Calculated volume per atom, Poisson's ratio and bulk modulus for crystals that contain phosphorus

Here I have collected volume per atom, Poisson's ratio and bulk modulus for 9 crystals that contain phosphorus. All values were calculated with PET-OMat-S, using UPET.

| crystal | structure | volume per atom (Å³) | Poisson's ratio | bulk modulus (GPa) |
|---|---|---|---|---|
| Al5GaAs3P3 | Pmm2 | 22.17 | 0.2541 | 72.60 |
| NbP | NiAs type | 16.11 | 0.2512 | 173.31 |
| MgCdSi2P4 | I-4 | 21.42 | 0.2881 | 72.66 |
| TaNbP8 | P4/mmm | 17.01 | 0.2622 | 107.38 |
| ZnGeAsP | R3m | 22.29 | 0.3280 | 59.35 |
| Nb2AsP | Cm | 17.01 | 0.2630 | 172.01 |
| AlGa3SbAs2P | Cm | 24.50 | 0.2398 | 59.32 |
| SrLiAl3P4 | P-43m | 22.80 | 0.4020 | 58.08 |
| TaCrP2 | Imm2 | 14.39 | 0.2947 | 158.54 |

In most pairs of crystals, the one with the higher bulk modulus has the smaller volume per atom. For NbP and TaCrP2 the order is different: NbP has the higher bulk modulus (173.31 GPa versus 158.54 GPa), while its volume per atom (16.11 Å³) is larger than that of TaCrP2 (14.39 Å³). The bulk modulus is highest for NbP, with 173.31 GPa, and lowest for SrLiAl3P4, with 58.08 GPa. Averaged over the 3 crystals that contain niobium, the bulk modulus is 150.90 GPa. For the rest it is 80.09 GPa.